We calculated elastic constant C11, longitudinal speed of sound and Fermi velocity for 8 crystals that contain silicon with PBEsol. VASP was used for all runs. The results are listed below.

```
crystal     structure  C11 (GPa)  longitudinal speed of sound (km/s)  mean Fermi velocity (×10⁵ m/s)
TiSiCN         P4/mmm     466.47                                 9.6                           6.806
WSi           WC type     306.19                                 5.7                           4.864
NbNiSi   half-Heusler     289.29                                 6.6                           3.124
NbSi2          I4/mmm     268.63                                 8.0                           6.808
HfTaSi2        P4/mmm     225.52                                 4.8                           4.854
TaNbSi           P3m1     218.73                                 4.8                           5.160
IrSi2        fluorite     215.56                                 5.1                           8.187
NiCuSi   half-Heusler     185.21                                 5.4                           8.185
```

In most cases, the crystal with the higher elastic constant C11 also has the higher longitudinal speed of sound. The tendency does not hold for HfTaSi2 and NiCuSi. Here HfTaSi2 has the higher elastic constant C11, 225.52 GPa against 185.21 GPa, but a lower longitudinal speed of sound, 4.8 km/s against 5.4 km/s.